# Volume per atom and minimum direct gap of crystals that contain germanium

I calculated the volume per atom and minimum direct gap of 14 crystals that contain germanium with r2SCAN in VASP, and the table below lists the results. I took the mean atomic mass from the formula, not from the calculations.

```
crystal            structure  mean atomic mass (u)  volume per atom (Å³)  minimum direct gap (eV)
ScTaSiGeO8             I-4m2                 37.88                10.843                      4.6
Na2SrGeS4              I-42m                 41.81                23.997                      3.0
Ti3SiGe4                P3m1                 57.78                24.373                      0.3
ZrGeO3      cubic perovskite                 42.37                13.869                      2.1
Si3Ge                 P2_1/m                 39.22                20.704                      0.5
Si3Ge                   Fmm2                 39.22                21.848                      0.5
ZrSi2GeO8                 Pm                 29.00                 9.396                      2.0
HfGeSn2N4                 Cm                 68.07                15.390                      1.8
SiGe2Sn                   Cm                 73.01                24.777                      0.3
Cd2GeSn2O8              C2/m                 50.99                13.716                      1.3
Ge4PbS5               I4/mmm                 65.80                22.078                      0.4
GeSn3O8                 Immm                 46.40                11.440                      1.7
Zn4Si3GeN8               P-4                 33.15                10.514                      3.5
TiGeO4                 P-4m2                 30.75                 9.865                      2.8
```

SiGe2Sn has the largest volume per atom in the table (24.777 Å³), and ZrSi2GeO8 has the smallest volume per atom (9.396 Å³). As a rough rule, a larger volume per atom comes with a higher mean atomic mass in these crystals. One exception is Na2SrGeS4: its volume per atom is larger than that of HfGeSn2N4 (23.997 Å³ against 15.390 Å³), yet its mean atomic mass is lower (41.81 u against 68.07 u). Si3Ge (Fmm2) and Cd2GeSn2O8 likewise do not fit. I get a larger volume per atom for Si3Ge (Fmm2) (21.848 Å³) than for Cd2GeSn2O8 (13.716 Å³), and still the mean atomic mass of Si3Ge (Fmm2) (39.22 u) is lower than that of Cd2GeSn2O8 (50.99 u).